# A table of crystals that contain selenium and their mean nearest-neighbour distance and elastic constant C11

The table lists 19 crystals that contain selenium. For each one it gives the mean nearest-neighbour distance and elastic constant C11. All values were calculated with PET-OMat-S+D3(BJ) in UPET 0.3.1.

```
crystal	mean nearest-neighbour distance (Å)	C11 (GPa)
ZnAlGaSe4 (I-4)	2.419	63
Ga8TeSe7 (P3m1)	2.479	86
GeSeS (P3m1)	2.480	112
ZnHg2SeS2 (P3m1)	2.482	80
Mg5TeSe2S2 (R3m)	2.515	71
Zn3Te2Se (P3m1)	2.542	89
Lu2SeS2 (P-3m1)	2.547	56
MgZn3Pb2Se6 (P31m)	2.553	53
AlInSe3 (R3c)	2.560	117
GaInSe2 (P6_3mc)	2.576	72
Zn2HgTe2Se (I-4m2)	2.600	81
Y2SeS2 (P-3m1)	2.604	47
HfGeSn3Se5S5 (P3m1)	2.608	115
ZrHfSn3Se5S5 (P3m1)	2.628	119
Cd4Te2SeS (P-42m)	2.647	57
Sn3Se4S2 (R3)	2.656	110
Zr3HfSe7S (P3m1)	2.660	116
YBiSe2S (R3m)	2.783	75
BiAsTe2Se (R3m)	2.919	73
```

Knowing the elastic constant C11 of a crystal in this table tells you little about its mean nearest-neighbour distance. Split the table in two. The 3 crystals that contain hafnium average 117 GPa in elastic constant C11, the rest 78 GPa.